This table collects calculated volume per atom and density for 8 crystals of space group P-6m2 that contain silicon. The method throughout is PBE, and the program is VASP. The mean atomic mass listed here follows from the formula alone and is not an output of the calculations.

| crystal | volume per atom (Å³) | mean atomic mass (u) | density (g/cm³) |
|---|---|---|---|
| TiSi5 | 15.0 | 31.4 | 3.5 |
| Ca3Si2N | 21.4 | 31.7 | 2.5 |
| KSiH | 19.4 | 22.7 | 1.9 |
| HfSi2B2 | 15.0 | 51.3 | 5.7 |
| SiSn2 | 23.7 | 88.5 | 6.2 |
| BaY3Si | 35.0 | 86.4 | 4.1 |
| MgSiN | 14.5 | 22.1 | 2.5 |
| In2SiH2 | 19.6 | 51.9 | 4.4 |

The density and the mean atomic mass tend to go together here. Where the density is higher, the mean atomic mass is mostly higher as well. Compare HfSi2B2 with BaY3Si: the density of HfSi2B2 is higher (5.7 g/cm³ against 4.1 g/cm³), while its mean atomic mass is lower (51.3 u against 86.4 u). This runs against the tendency.

BaY3Si has heavier atoms than HfSi2B2 and is still less dense. The larger volume per atom of BaY3Si, 35.0 Å³ compared with 15.0 Å³, accounts for this, since density is mean atomic mass divided by volume per atom. Of the crystals listed, SiSn2 has the highest density, at 6.2 g/cm³, and KSiH has the lowest density, at 1.9 g/cm³. With PBE, calculated volumes tend to be slightly too large, and the densities correspondingly slightly too low.